# Results for phosphorus-doped crystals: change in volume per atom and density of states near the Fermi level

This table contains change in volume per atom and density of states near the Fermi level of 12 phosphorus-doped crystals. The values come from PBEsol calculations run in VASP.

| crystal | crystal structure | defect | change in volume (%) | DOS within 0.4 eV of the Fermi level (states/eV per atom) |
|---|---|---|---|---|
| AlGaAsN | P3m1 | P-doped, cell of 36 atoms | −0.74 | 0.136 |
| Si3Ge2C | P3m1 | P-doped, cell of 24 atoms | −0.97 | 0.153 |
| HfC | rock salt | P-doped, cell of 32 atoms | 2.64 | 0.156 |
| Hf3CN2 | P-3m1 | P-doped, cell of 24 atoms | 3.54 | 0.284 |
| Hf3Al2WC2 | P3m1 | P-doped, cell of 32 atoms | 2.86 | 0.342 |
| Bi2Se | I4_1/amd | P-doped, cell of 24 atoms | −0.86 | 0.352 |
| MoN | P6_3/mmc | P-doped, cell of 32 atoms | 3.01 | 0.426 |
| VB2 | P6/mmm | P-doped, cell of 24 atoms | 4.02 | 0.450 |
| NbSiC2 | P-4m2 | P-doped, cell of 32 atoms | 2.42 | 0.487 |
| Ni2B | I4/mcm | P-doped, cell of 24 atoms | 3.27 | 0.565 |
| CaFe2As2 | I4/mmm | P-doped, cell of 25 atoms | −1.17 | 0.609 |
| ZnCuO2 | P3m1 | P-doped, cell of 36 atoms | 2.51 | 0.637 |

No clear relation between density of states near the Fermi level and change in volume per atom is seen in this table.